Below are 7 germanium vacancies with their maximum shift of a host atom and outward shift of the neighbours. All values come from PBE calculations run in CP2K 2026.2.

| crystal | crystal structure | defect | max. shift of a host atom (Å) | mean outward shift of neighbours (Å) |
|---|---|---|---|---|
| Si3Ge5 | P3m1 | Ge vacancy (site 2 of 5), cell of 31 atoms | 0.528 | −0.122 |
| Si2GeSn | Pmm2 | Ge vacancy, −2.4% biaxial strain in the (001) plane, cell of 31 atoms | 0.490 | −0.333 |
| Ge2Sb2Te5 | Cm | Ge vacancy (site 1 of 2), cell of 35 atoms | 0.396 | −0.024 |
| SiGe | R3m | Ge vacancy (site 1 of 4), cell of 31 atoms | 0.369 | −0.114 |
| Si3Ge4Sn | Pmm2 | Ge vacancy (next to 4 Si), cell of 31 atoms | 0.256 | −0.164 |
| GeTe | R3m | Ge vacancy, cell of 31 atoms | 0.150 | 0.006 |
| Si7Ge | P-43m | Ge vacancy, cell of 31 atoms | 0.140 | −0.140 |

No clear trend connects the outward shift of the neighbours with the maximum shift of a host atom here.